Density and volume per atom of crystals that contain cobalt: calculated values

This table contains 17 crystals that contain cobalt. Their density and volume per atom were computed in MACE with MACE-MPA-0. Unlike the other columns, the mean atomic mass follows directly from the formula.

\begin{tabular}{lrrrr}
\hline
crystal & structure & density (g/cm³) & volume per atom (Å³) & mean atomic mass (u) \\
\hline
Li2CoCl4 & Cmmm & 2.6 & 19.7 & 30.7 \\
CoB & Cmcm & 7.4 & 7.9 & 34.9 \\
VCo4Si10 & I4/mmm & 4.7 & 13.5 & 37.8 \\
Co3NiSi8 & R-3m & 4.9 & 13.1 & 38.3 \\
CaAl8InCo2 & Cmmm & 3.7 & 18.2 & 40.7 \\
CaCoNiP2 & I-4m2 & 5.2 & 14.1 & 43.9 \\
CoNiSiGe & Pmmm & 7.8 & 11.7 & 54.6 \\
Co3Cu2 & C2/m & 8.9 & 11.4 & 60.8 \\
Al3Co2Ir & P-3m1 & 8.7 & 12.4 & 65.2 \\
Fe4CoNi4Pt & Pm & 9.9 & 11.9 & 71.2 \\
CoCuPd & P-3m1 & 9.7 & 13.1 & 76.3 \\
Lu2CoRu5B4 & Cmmm & 10.4 & 12.8 & 79.8 \\
CoNiPd2 & P3m1 & 10.2 & 13.4 & 82.6 \\
AlCo2Ir & Immm & 11.2 & 12.5 & 84.3 \\
Co3AgW2 & R-3m & 13.5 & 13.3 & 108.7 \\
Co3Cu2Pt3 & R3m & 13.8 & 13.4 & 111.1 \\
CoAuPtSn & F-43m & 14.1 & 16.8 & 142.4 \\
\hline
\end{tabular}

No consistent trend of the volume per atom with the density could be identified in the table. Density equals the mean atomic mass divided by the volume per atom. A factor of 1.6605 is applied to convert from u per Å³ to g/cm³. Of all entries, Li2CoCl4 has the largest volume per atom, at 19.7 Å³, while CoB has the smallest, at 7.9 Å³.

Whether every one of these crystals can be made cannot be determined from such calculations. Some are known only on paper.